Calculated minimum direct gap and effective electron mass of crystals that contain lanthanum

We computed the minimum direct gap and effective electron mass of 8 crystals that contain lanthanum with LAK in VASP. The values are listed below. The geometries entering these calculations come from a prior relaxation with r2SCAN. The column with the mean atomic mass contains no calculated values. These follow from the formula of each crystal.

```
crystal,minimum direct gap (eV),electron mass (mₑ),mean atomic mass (u)
LaTaPb2O6 (C2/m),2.6,0.4,83.03
La4SeS3O4 (Cm),2.5,0.6,66.23
LaAl2BiO6 (I-42m),3.3,0.3,49.78
LaAl2BiO6 (P4/mmm),4.0,0.5,49.78
LaLuAl2O6 (P4/mmm),4.4,0.5,46.38
LaYSc2O6 (P-3m1),3.8,1.0,41.37
La2YAl3O9 (P4/mmm),4.2,0.5,39.44
LaYAl2O6 (P4/mmm),4.2,0.5,37.78
```

- The minimum direct gap ranges from 2.5 eV for La4SeS3O4 to 4.4 eV for LaLuAl2O6.
- Looking down the table, one sees that the minimum direct gap mostly runs opposite to the mean atomic mass: crystals with a higher mean atomic mass usually have a smaller minimum direct gap.
- LaLuAl2O6 is an exception to this trend: its mean atomic mass is higher than that of La2YAl3O9 (46.38 u against 39.44 u), yet its minimum direct gap is larger (4.4 eV against 4.2 eV).

Calculations of this kind do not show whether all of these crystals can be made, and some of them exist only on paper.